This table brings together the net spin moment per atom, degree of spin polarisation near the Fermi level and density of states near the Fermi level of 9 crystals of three elements. The numbers come from calculations with MS2 in GPAW. The crystal structures were relaxed beforehand with PBE. One column, the mean atomic mass, is simply worked out from the formula rather than calculated.

| crystal | structure | mean atomic mass (u) | net moment per atom (μB) | degree of spin polarisation (%) | DOS within 0.2 eV of the Fermi level (states/eV per atom) |
|---|---|---|---|---|---|
| TiInAs2 | P3m1 | 78 | 0.25 | 90.2 | 0.4 |
| AlFe2B2 | Cmmm | 32 | 0.58 | 26.1 | 0.2 |
| MnAuP | P-62m | 94 | 1.45 | 25.8 | 0.6 |
| ScFeGe | P-62m | 58 | 0.75 | 24.8 | 0.6 |
| MnNi2Ge | Heusler | 61 | 1.04 | 20.6 | 0.6 |
| MnNiP | P-62m | 48 | 0.86 | 19.8 | 0.6 |
| Ti2AlCo | P4/mmm | 45 | 0.23 | 12.6 | 0.9 |
| MnWB8 | P2/m | 33 | 0.07 | 7.5 | 0.1 |
| MnCrB8 | P2/m | 19 | 0.07 | 1.2 | 0.1 |

The 3 crystals that contain boron have a mean net spin moment per atom of 0.24 μB, compared with 0.76 μB for the rest. Sorting the table by mean atomic mass shows that the net spin moment per atom mostly increases along with it, in the sense that a higher mean atomic mass tends to go with a larger net spin moment per atom. Compare TiInAs2 with MnNiP: the mean atomic mass is higher for TiInAs2 (78 u against 48 u), while the net spin moment per atom is smaller (0.25 μB against 0.86 μB).